### Mean nearest-neighbour distance and surface energy across films with (11-20) faces that contain nitrogen

For 17 films with (11-20) faces that contain nitrogen I calculated the mean nearest-neighbour distance and surface energy with MACE-MPA-0, using MACE, and collected the results in the table below.

| crystal | crystal structure | film | mean nearest-neighbour distance (Å) | surface energy (J/m²) |
|---|---|---|---|---|
| Ti2CN(11-20) | R-3m | 9.0 Å | 2.058 | 3.14 |
| ZrHfCN(11-20) | R3m | 8.1 Å | 2.195 | 2.87 |
| NbN(11-20) | WC type | 11.8 Å | 2.174 | 2.40 |
| TiAlN2(11-20) | R-3m | 5.8 Å | 1.963 | 2.21 |
| ZrTi2NbN4(11-20) | R3m | 6.1 Å | 2.047 | 2.19 |
| TiMoN2(11-20) | P-6m2 | 7.1 Å | 2.049 | 2.16 |
| HfMoCN(11-20) | P3m1 | 7.5 Å | 2.090 | 2.07 |
| CrMo3C2N2(11-20) | P-3m1 | 5.7 Å | 2.004 | 2.05 |
| MgMoN2(11-20) | P6_3/mmc | 5.8 Å | 2.027 | 2.05 |
| CrMo3N4(11-20) | P-6m2 | 4.2 Å | 1.993 | 2.00 |
| HfMoN2(11-20) | P-6m2 | 6.0 Å | 2.102 | 1.22 |
| ZnSiN2(11-20) | R3m | 9.3 Å | 1.771 | 0.94 |
| AlGa4P2N3(11-20) | R3m | 5.1 Å | 2.024 | 0.77 |
| Ca2IN(11-20) | R-3m | 5.6 Å | 2.560 | 0.65 |
| Li5NCl2(11-20) | R-3m | 5.4 Å | 2.128 | 0.46 |
| GaInAsN(11-20) | P3m1 | 7.6 Å | 2.098 | 0.44 |
| Ga2PN(11-20) | P3m1 | 7.0 Å | 2.016 | 0.40 |

The highest surface energy in the table belongs to Ti2CN(11-20) (3.14 J/m²). The lowest belongs to Ga2PN(11-20) (0.40 J/m²). In this table I can't see any clear relation between mean nearest-neighbour distance and surface energy. If you take the 3 entries that contain gallium, their surface energy averages 0.54 J/m². For the others the average is 1.89 J/m².